Calculated band gaps of crystals that contain oxygen

For this part of the work we calculated the band gaps of 11 crystals that contain oxygen, using LAK as implemented in VASP, and the results are collected in the table below. Structural relaxation had already been carried out with PBE before these values were calculated. Unlike the other columns, the mean atomic mass was not calculated but taken from the formula of each crystal.

| crystal | structure | mean atomic mass (u) | band gap (eV) |
|---|---|---|---|
| Sr2HfRuO6 | C2/m | 55.08 | 0.0 |
| BaCa2PbO | P4/mmm | 88.14 | 0.0 |
| Mn3SnO | P-4m2 | 59.90 | 0.0 |
| HfWO5 | Pm | 63.19 | 1.0 |
| CsAgO | I4/mmm | 85.59 | 1.8 |
| MgSn2O5 | Cmcm | 42.71 | 2.5 |
| BaTiSnPbO6 | Ama2 | 60.71 | 3.4 |
| HfTiGe2O8 | C222 | 41.63 | 3.5 |
| LiNbO3 | C2/m | 29.57 | 4.1 |
| SiO2 | P4_32_12 | 20.03 | 5.8 |
| Al2O3 | Pna2_1 | 20.39 | 6.0 |

Looking across the table, the band gap and the mean atomic mass mostly move in opposite directions, so that a larger band gap usually comes with a lower mean atomic mass. This tendency does not hold everywhere. CsAgO has a larger band gap than Sr2HfRuO6 (1.8 eV against 0.0 eV), yet its mean atomic mass of 85.59 u is higher than the 55.08 u of Sr2HfRuO6.